For 8 crystals that contain oxygen, the band gaps were computed with HISS+SOC in the unnamed code. The table shows them. Before these calculations, the structures were relaxed with r2SCAN, a different method. The mean atomic mass column comes from the formula, not from the calculations.

```
crystal         structure  band gap (eV)  mean atomic mass (u)
Mg4Bi2O            I4/mmm          0.480                  75.9
CuAuO2               R-3m          0.000                  73.1
HfO2               P2_1/c          6.522                  70.2
RbTaO3   cubic perovskite          4.015                  62.9
Sc3InO              Pm-3m          0.000                  53.1
Sc3GaO              Pm-3m          0.000                  44.1
ZrGeO4             Pmn2_1          4.780                  38.0
Sc3AlO              Pm-3m          0.000                  35.6
```

Sorting by mean atomic mass does not sort the band gap in any recognizable way. For the 3 crystals that contain scandium, the band gap averages 0.000 eV. The remaining crystals average 3.159 eV.